For 6 crystals of four elements, the density, mean nearest-neighbour distance and minimum direct gap given here were calculated with BLYP, using Quantum ESPRESSO. The mean atomic mass follows from the formula, so it is not a calculated result.

```
crystal            density (g/cm³)  mean nearest-neighbour distance (Å)  mean atomic mass (u)  minimum direct gap (eV)
GaInCu2O4 (P-3m1)             5.88                                 1.94                  47.0                    0.790
ZnCd3SeS3 (P3m1)              4.45                                 2.55                  72.2                    0.817
Mg2HfTiO6 (Fm-3m)             4.85                                 2.13                  37.1                    1.175
NaScTeS (R3m)                 3.66                                 2.83                  56.9                    1.245
ScGaCu2O4 (P-3m1)             5.01                                 1.93                  38.2                    1.262
AlGaCu2O4 (P-3m1)             5.34                                 1.92                  36.0                    1.887
```

NaScTeS shows the largest mean nearest-neighbour distance in the table (2.83 Å), while the smallest belongs to AlGaCu2O4 (1.92 Å). The density and the mean nearest-neighbour distance tend to move in opposite directions: a higher density usually comes with a smaller mean nearest-neighbour distance. Not every pair follows the pattern. For GaInCu2O4 and ScGaCu2O4, the densities are 5.88 g/cm³ and 5.01 g/cm³, so GaInCu2O4 has the higher density, yet the mean nearest-neighbour distances are 1.94 Å and 1.93 Å, and the mean nearest-neighbour distance of GaInCu2O4 is the larger one.